The table lists formation energy, maximum zone-centre phonon frequency without LO shift and transverse speed of sound for 10 crystals of space group P3m1, calculated with PBEsol in GPAW 26.7.0.

```
crystal     formation energy (eV/atom)  max. phonon at Γ, no LO shift (cm⁻¹)  transverse speed of sound (km/s)
Ga2BiAs                        -0.0651                                   245                               2.0
NbWSiC                         -0.2088                                   648                               3.1
Cd2HgTe3                       -0.3069                                   151                               1.5
MgZnCd2Te4                     -0.4761                                   266                               1.7
Cd6TeSe3S2                     -0.5378                                   285                               1.7
Zn3Cd3Se5S                     -0.6005                                   315                               1.9
CdZnS2                         -0.7046                                   326                               2.3
MgZn2CdS4                      -0.9056                                   379                               2.4
LiGaS2                         -0.9104                                   472                               2.4
YAlN2                          -1.3105                                   702                               3.2
```

No crystal here exceeds the maximum zone-centre phonon frequency without LO shift of YAlN2, which is 702 cm⁻¹, and none falls below that of Cd2HgTe3, which is 151 cm⁻¹. The maximum zone-centre phonon frequency without LO shift and the transverse speed of sound tend to rise together: a higher maximum zone-centre phonon frequency without LO shift usually comes with a higher transverse speed of sound. An exception appears with Cd6TeSe3S2 (maximum zone-centre phonon frequency without LO shift 285 cm⁻¹, transverse speed of sound 1.7 km/s) and Ga2BiAs (maximum zone-centre phonon frequency without LO shift 245 cm⁻¹, transverse speed of sound 2.0 km/s): the crystal with the higher maximum zone-centre phonon frequency without LO shift, Cd6TeSe3S2, has the lower transverse speed of sound. Of the crystals in the table, 6 contain cadmium. Their mean maximum zone-centre phonon frequency without LO shift is 287 cm⁻¹, and that of the others is 517 cm⁻¹.